For 19 films with (110) faces, density of states near the Fermi level and work function as calculated with rSCAN using GPAW 26.7.0. Prior structure relaxation: PBEsol.

| crystal | crystal structure | film | DOS within 0.2 eV of the Fermi level (states/eV per atom) | work function (eV) |
|---|---|---|---|---|
| InP(110) | rock salt | 7.7 Å | 0.3 | 4.95 |
| Au(110) | – | 9 Å, Au at the surface | 0.3 | 5.05 |
| Ga2Cu(110) | antifluorite | 10.2 Å | 0.3 | 4.63 |
| AgAu2(110) | – | 9 Å, Ag at the surface | 0.3 | 4.29 |
| BaGe5(110) | Imma | 8.4 Å | 0.3 | 4.13 |
| Al2Cu(110) | antifluorite | 10.1 Å | 0.3 | 4.65 |
| Li3Au(110) | Fm-3m | 13.2 Å | 0.3 | 3.22 |
| MoSiGe(110) | I4mm | 11.5 Å | 0.5 | 4.23 |
| WMoSi4(110) | Cmme | 5.9 Å | 0.5 | 4.96 |
| CoSi2(110) | fluorite | 9.4 Å | 0.5 | 5.06 |
| ScNbGa2(110) | P4/mmm | 10.2 Å | 0.6 | 3.81 |
| Fe2CoPt(110) | Pmmm | 6.3 Å | 0.6 | 4.98 |
| NiCu5(110) | P4/mmm | 3.6 Å | 0.7 | 4.92 |
| MnGaCo2(110) | Heusler | 6.0 Å | 0.9 | 4.83 |
| Hf(110) | fcc | 4.7 Å | 1.1 | 3.53 |
| Nb2RhIr(110) | – | 8 Å, Ir at the surface | 1.1 | 4.63 |
| NbRh(110) | – | 8 Å, Rh at the surface | 1.1 | 4.49 |
| Ta(110) | bcc | 13.9 Å | 1.2 | 4.92 |
| Ba3Sr(110) | Fm-3m | 6.8 Å | 1.4 | 2.53 |

Work function is largest for CoSi2(110) (5.06 eV) and smallest for Ba3Sr(110) (2.53 eV). Work function and density of states near the Fermi level show no clear relation in this table. Despite close work function values of 4.96 eV and 4.92 eV, WMoSi4(110) and Ta(110) differ clearly in density of states near the Fermi level: 0.5 states/eV per atom and 1.2 states/eV per atom. The 3 crystals that contain cobalt have a mean work function of 4.96 eV, the others 4.31 eV.